Listed here are 12 crystals of two elements and their density and maximum zone-centre phonon frequency without LO shift, each value calculated by the unnamed code with PBEsol.

```
crystal     structure  density (g/cm³)  max. phonon at Γ, no LO shift (cm⁻¹)
ZrCo2     cubic Laves            8.824                                312.60
NiH         rock salt            8.020                                602.70
Ge3Pb            P3m1            6.545                                261.22
V2Ni     antifluorite            6.363                                234.57
Al2Mo          P6/mmm            5.587                                418.52
Si3Ge             R3m            3.156                                490.84
Nb2O5            Pbam            3.638                                984.64
Cu2Au       CdI2 type           13.189                                237.67
ScAl2     cubic Laves            3.082                                474.33
Nb8Ru          I4/mmm            9.188                                227.95
In2Pd          P4/mmm            8.955                                176.35
GeO2           P3_221            4.246                                902.46
```

Maximum zone-centre phonon frequency without LO shift is highest for Nb2O5 (984.64 cm⁻¹) and lowest for In2Pd (176.35 cm⁻¹). A higher maximum zone-centre phonon frequency without LO shift generally goes with a lower density here, though not in every case. Compare ZrCo2 and V2Ni. ZrCo2 has a higher maximum zone-centre phonon frequency without LO shift (312.60 cm⁻¹ vs 234.57 cm⁻¹), but its density is higher: 8.824 g/cm³ vs 6.363 g/cm³. A further exception is NiH versus Al2Mo. Despite the higher maximum zone-centre phonon frequency without LO shift of NiH, 602.70 cm⁻¹ against 418.52 cm⁻¹, its density is higher, 8.020 g/cm³ against 5.587 g/cm³.